The table below holds the density of states near the Fermi level and lattice parameter a of 8 crystals of space group Pm-3m that contain nitrogen, obtained from r2SCAN calculations performed in VASP 6.6.1. The column of mean atomic mass is derived from the formula alone.

```
crystal  DOS within 0.2 eV of the Fermi level (states/eV per atom)  mean atomic mass (u)  a (Å)
Cr3AlN                                                       0.947                    39   3.80
TlMo3N                                                       0.577                   101   4.18
TiCr3N4                                                      0.186                    32   4.19
Ta4N                                                         0.604                   148   4.28
Nb4N                                                         0.901                    77   4.29
ScHf3N4                                                      0.249                    80   4.50
Hf3InN4                                                      0.294                    88   4.57
YSc3N                                                        1.726                    48   4.65
```

The density of states near the Fermi level and the mean atomic mass show no clear relation in this table. At the extremes of density of states near the Fermi level lie YSc3N, with 1.726 states/eV per atom, and TiCr3N4, with 0.186 states/eV per atom.